I used VASP with LAK to calculate the band gap and effective hole mass of 9 crystals that contain gallium. The table collects the results. Before the calculations, the crystal structures had been relaxed with PBEsol. The column with the mean atomic mass is taken from the formula, not from the calculations.

| crystal | mean atomic mass (u) | band gap (eV) | hole mass (mₑ) |
|---|---|---|---|
| Ga5SbAs2P2 (R3m) | 68 | 0.300 | 0.200 |
| GaB4P5 (Cm) | 27 | 0.960 | 0.314 |
| Ga2In3As3P2 (Imm2) | 77 | 1.064 | 0.181 |
| AlGa2In3As6 (P1) | 80 | 1.161 | 0.162 |
| Y2Sc2GaN5 (Cm) | 41 | 1.337 | 0.542 |
| Sc7GaN8 (P-6m2) | 31 | 1.444 | 0.359 |
| Al2GaAs3 (Cc) | 58 | 2.124 | 0.247 |
| LaYGa2O6 (I-42m) | 46 | 4.260 | 0.882 |
| AlGaO3 (Cm) | 29 | 4.273 | 3.617 |

Crystals with a larger effective hole mass mostly have a lower mean atomic mass. The tendency does not hold for LaYGa2O6 and GaB4P5. The effective hole mass of LaYGa2O6 is larger (0.882 mₑ against 0.314 mₑ), but its mean atomic mass (46 u) is higher than that of GaB4P5 (27 u). Separating out the 4 crystals that contain arsenic gives a mean effective hole mass of 0.198 mₑ for them and 1.143 mₑ for the rest. Whether all of these crystals can actually be made is not settled by calculations like these, and some exist only on paper.